For 12 crystals that contain lutetium, density and volume per atom were computed. The method was PET-OMAD-S, and the program was UPET. The table shows the results.

```
crystal	structure	density (g/cm³)	volume per atom (Å³)
LuPtBi	P4/nmm	12.7	25.17
LiLu2AgS4	Pm	5.9	20.92
LuB2	P6/mmm	10.0	10.92
LuYO3	P6_3/mmc	7.0	14.84
Lu4Sb2AsP	P2/m	9.0	24.11
LuB6	Pm-3m	5.9	9.64
Lu3InC	Pm-3m	10.3	21.06
LuAlSn	Imma	8.1	21.88
LuNbO4	I4_1/amd	6.5	14.11
SrLuCuS3	Cmcm	5.7	20.39
LuTaO4	P2/c	9.3	12.46
LuMg3	Cu3Au type	4.3	23.82
```

LuPtBi has the highest density in the table, 12.7 g/cm³. The lowest density belongs to LuMg3, with 4.3 g/cm³. No clear link between the density and the volume per atom appears here. Density in g/cm³ = 1.6605 × (mean atomic mass in u) / (volume per atom in Å³).